## Results for crystals that contain vanadium: densities of states near the Fermi level

The table lists densities of states near the Fermi level for 8 crystals that contain vanadium, calculated with LAK in VASP 6.6.1. Geometries come from an earlier relaxation with PBEsol. Unlike the other columns, the mean atomic mass needs no calculation: the formula fixes it.

| crystal | DOS within 0.2 eV of the Fermi level (states/eV per atom) | mean atomic mass (u) |
|---|---|---|
| Ta3V3N4 (P4mm) | 0.39 | 75.17 |
| Ta2Nb2VN5 (C2/m) | 0.44 | 66.87 |
| TiTa2VC4 (Pmmm) | 0.35 | 63.59 |
| HfTiVN3 (I4mm) | 0.47 | 53.22 |
| VInO3 (R3c) | 0.07 | 42.75 |
| ZrTiVN3 (P3m1) | 0.48 | 38.68 |
| TiVSi4 (Amm2) | 0.42 | 35.19 |
| Ti5VC4 (P-3m1) | 0.39 | 33.83 |

This table shows no consistent relation between the mean atomic mass and the density of states near the Fermi level. The density of states near the Fermi level ranges from 0.07 states/eV per atom for VInO3 to 0.48 states/eV per atom for ZrTiVN3.